## Crystals that contain vanadium: formation energy and maximum atomic spin moment

The following 11 crystals that contain vanadium are listed with their formation energy and maximum atomic spin moment, as calculated in GPAW with PBEsol.

```
crystal           formation energy (eV/atom)  max. spin moment of an atom (μB)
VMnBiAs (P3m1)                         0.029                              2.83
KVSeO (Pmm2)                          -1.242                              1.76
VCdSb2 (R3m)                           0.391                              1.69
ZrHfVS6 (P3m1)                        -1.080                              1.50
VSeO (Pmn2_1)                         -1.343                              1.24
Hf2VN3 (P2/m)                         -1.592                              1.18
HfTi2VSe8 (P2/m)                      -0.938                              1.09
Zr3V2N5 (Immm)                        -1.533                              1.08
HfVO4 (Cmmm)                          -2.838                              1.00
Zr2HfVS8 (C222)                       -1.246                              0.99
TiVO4 (P2_1/c)                        -2.705                              0.89
```

As a tendency, maximum atomic spin moment is larger in crystals whose formation energy is higher. Zr2HfVS8 and Hf2VN3 depart from this. The formation energy of Zr2HfVS8 is higher (-1.246 eV/atom against -1.592 eV/atom), but its maximum atomic spin moment is smaller (0.99 μB against 1.18 μB).

The same departure occurs for HfTi2VSe8 relative to KVSeO: with formation energy at -0.938 eV/atom against -1.242 eV/atom, the maximum atomic spin moment of HfTi2VSe8 is smaller, at 1.09 μB against 1.76 μB. Maximum atomic spin moment: maximum 2.83 μB (VMnBiAs), minimum 0.89 μB (TiVO4).